For 15 crystals of three elements, minimum optical phonon frequency, elastic constant C12 and Young's modulus were calculated with PET-MAD-S 1.6 in UPET 0.3.1 and are tabulated below.

| crystal | structure | min. optical phonon at Γ (cm⁻¹) | C12 (GPa) | Young's modulus (GPa) |
|---|---|---|---|---|
| BaSrBi | I4/mmm | 47.51 | 5.1 | 44.2 |
| NaHgP | P6_3mc | 20.92 | 32.6 | 35.9 |
| TiAl3N4 | P-43m | 308.72 | 146.6 | 296.7 |
| Ti2N2O | I4/mmm | 197.70 | 166.4 | 125.1 |
| AlRuN2 | R-3m | 149.77 | 271.6 | 175.5 |
| Y3ScP4 | Pm-3m | 96.01 | 22.4 | 147.2 |
| Si3Ge5Sn2 | I-4m2 | 47.66 | 30.9 | 90.8 |
| ZrNbN2 | P3m1 | 83.86 | 143.5 | 267.9 |
| CsZnBi | P4/nmm | 37.16 | 8.3 | 23.9 |
| Sc5GeTe4 | I4/m | 61.05 | 37.6 | 87.8 |
| KAgI2 | P-3m1 | 50.38 | 16.2 | 19.3 |
| LiIn2Cu3 | P-3m1 | 41.39 | 62.0 | 36.4 |
| RuWC2 | P3m1 | 73.31 | 211.7 | 48.5 |
| AgGaS2 | I-42d | 40.26 | 56.0 | 53.6 |
| Ga3As2N | P3m1 | 58.44 | 66.6 | 106.0 |

Values of Young's modulus run from 19.3 GPa (KAgI2) up to 296.7 GPa (TiAl3N4). A higher Young's modulus mostly goes with a higher minimum optical phonon frequency. An exception: AgGaS2 has the higher Young's modulus (53.6 GPa against 19.3 GPa for KAgI2) but a lower minimum optical phonon frequency (40.26 cm⁻¹ against 50.38 cm⁻¹). Averaged over the 5 crystals that contain nitrogen, the Young's modulus is 194.2 GPa. For the rest it is 58.8 GPa.